### Calculated density of states near the Fermi level and surface energy of films that contain lithium

What follows is a table of 9 films that contain lithium together with their density of states near the Fermi level and surface energy. The values are not measured but calculated, using PBE as implemented in CP2K 2026.2.

```
crystal            crystal structure    film  DOS within 0.2 eV of the Fermi level (states/eV per atom)  surface energy (J/m²)
LiInO(110)                    P4/mmm   8.6 Å                                                      0.161                   0.39
LiAl(110)                      Fd-3m  11.2 Å                                                      0.236                   0.77
LiCuSn2(11-20)                 P-3m1   8.5 Å                                                      0.391                   0.66
LiPd(110)                  CsCl type   6.2 Å                                                      0.400                   1.05
Li9Al4(110)                      P-1   4.3 Å                                                      0.422                   0.80
LiAuSn(11-20)               P6_3/mmc   9.5 Å                                                      0.486                   0.64
Li2MgGe2Sn(11-20)                R3m   6.8 Å                                                      0.522                   0.59
Li3Hg(110)                     Fm-3m   4.6 Å                                                      0.542                   0.58
Li2PtSb(110)                   F-43m   6.7 Å                                                      0.557                   0.75
```

Of the crystals listed, Li2PtSb(110) has the highest density of states near the Fermi level, 0.557 states/eV per atom, and LiInO(110) the lowest, at 0.161 states/eV per atom. In this table the surface energy does not follow the density of states near the Fermi level in any evident manner.